## Crystals of space group Pmn2_1: transverse speed of sound, density, Young's modulus and Poisson's ratio

This table lists the transverse speed of sound, density, Young's modulus and Poisson's ratio of 11 crystals of space group Pmn2_1. We calculate all values with MACE-MPA-0 in MACE 0.3.16.

\begin{tabular}{lrrrr}
\hline
crystal & transverse speed of sound (km/s) & density (g/cm³) & Young's modulus (GPa) & Poisson's ratio \\
\hline
In2SeS & 1.470 & 5.23 & 28.6 & 0.2656 \\
NiCuAgSn & 1.614 & 9.41 & 68.2 & 0.3921 \\
Ga2PN & 2.750 & 4.77 & 91.3 & 0.2645 \\
CdBi2O6 & 2.429 & 7.73 & 116.6 & 0.2777 \\
CoAuSi2 & 2.203 & 9.21 & 122.5 & 0.3701 \\
Pd2SiGe & 2.415 & 8.39 & 129.7 & 0.3262 \\
Ti2CoAuGe2 & 2.635 & 8.95 & 165.1 & 0.3284 \\
Sc2ZrPbO6 & 3.197 & 6.23 & 166.7 & 0.3096 \\
Nb2MnCrP2 & 3.648 & 7.40 & 258.0 & 0.3104 \\
MnRuP2 & 3.788 & 7.26 & 264.0 & 0.2678 \\
ZrTaIr2Si2 & 2.977 & 12.70 & 291.6 & 0.2955 \\
\hline
\end{tabular}

The transverse speed of sound ranges from 1.470 km/s for In2SeS to 3.788 km/s for MnRuP2. The Young's modulus and the transverse speed of sound tend to rise together: a higher Young's modulus usually comes with a higher transverse speed of sound. Pd2SiGe and Ga2PN run against this tendency: Pd2SiGe has the higher Young's modulus (129.7 GPa against 91.3 GPa), yet its transverse speed of sound is lower (2.415 km/s against 2.750 km/s). Averaged over the 3 crystals that contain phosphorus, the transverse speed of sound comes to 3.395 km/s. The other crystals give a mean of 2.367 km/s.